Calculated values (PBEsol, GPAW) of the work function and surface energy are tabulated for 9 films that contain tin.

| crystal | crystal structure | film | work function (eV) | surface energy (J/m²) |
|---|---|---|---|---|
| GeSnSb2(110) | I-42d | 8.6 Å | 4.298 | 0.383 |
| Ag2PdSn(010) | P2_1/m | 4.7 Å | 4.499 | 0.911 |
| Ni2AuSn(110) | Heusler | 4.3 Å | 4.767 | 1.261 |
| MoSiSn(0001) | P3_212 | 9.3 Å | 4.361 | 1.453 |
| MgSnAs2(11-20) | R3m | 6.4 Å | 5.027 | 0.590 |
| SnAs(001) | rock salt | 11.4 Å | 4.664 | 0.434 |
| SnSb(110) | rock salt | 17.2 Å | 4.447 | 0.497 |
| MnAl2FeSn2(001) | P-4m2 | 17.9 Å | 4.581 | 1.030 |
| SnC(001) | rock salt | 4.7 Å | 4.357 | 0.949 |

Of all entries, the surface energy is highest for MoSiSn(0001), at 1.453 J/m², and lowest for GeSnSb2(110), at 0.383 J/m². In this set, the surface energy and the work function appear unrelated.